## Lattice thermal conductivity at 300 K, elastic constant C13, maximum zone-centre phonon frequency without LO shift and longitudinal speed of sound for a set of crystals that contain scandium

This section collects lattice thermal conductivity at 300 K, elastic constant C13, maximum zone-centre phonon frequency without LO shift and longitudinal speed of sound for 10 crystals that contain scandium. The values are results of PET-OMat-S calculations carried out with UPET.

```
crystal            lattice thermal conductivity at 300 K (W/(m K))  C13 (GPa)  max. phonon at Γ, no LO shift (cm⁻¹)  longitudinal speed of sound (km/s)
ScAlGa2N4 (P-42m)                                             54.8      125.1                                 676.0                                 7.6
ScAl2GaN4 (I-4)                                               40.8      133.7                                 662.5                                 8.3
CuScO2 (R-3m)                                                 22.9       94.2                                 670.1                                 6.7
Sc2InN3 (I4/mmm)                                              13.1      116.8                                 558.6                                 7.7
ScAl2GaN4 (R3m)                                                8.6       79.1                                 737.8                                 9.1
ScAl2GaN4 (R-3m)                                               8.2       79.0                                 735.1                                 9.2
LaScO3 (P-6m2)                                                 7.9       44.1                                 643.0                                 6.1
Y2ScInN4 (R-3m)                                                7.2       83.1                                 576.0                                 6.9
ScAl2InN4 (R3m)                                                7.1       79.4                                 692.6                                 8.3
YScAl2N4 (R3m)                                                 5.4       73.1                                 684.9                                 8.8
```

The lattice thermal conductivity at 300 K ranges from 5.4 W/(m K) for YScAl2N4 to 54.8 W/(m K) for ScAlGa2N4. The lattice thermal conductivity at 300 K and the elastic constant C13 tend to rise together: a higher lattice thermal conductivity at 300 K usually comes with a higher elastic constant C13.

An exception is found in ScAl2GaN4 (R3m) and Y2ScInN4. The lattice thermal conductivity at 300 K is 8.6 W/(m K) for ScAl2GaN4 (R3m) and 7.2 W/(m K) for Y2ScInN4, so ScAl2GaN4 (R3m) has the higher lattice thermal conductivity at 300 K, while its elastic constant C13, 79.1 GPa, is lower than that of Y2ScInN4, 83.1 GPa. The comparison of ScAl2GaN4 (R-3m) with ScAl2InN4 also runs against the tendency. Although the lattice thermal conductivity at 300 K of ScAl2GaN4 (R-3m) is higher (8.2 W/(m K) against 7.1 W/(m K)), its elastic constant C13 of 79.0 GPa is lower than the 79.4 GPa found for ScAl2InN4. If the table is split into the 4 crystals that contain gallium and the remainder, the mean lattice thermal conductivity at 300 K is 28.1 W/(m K) in the first group and 10.6 W/(m K) in the second.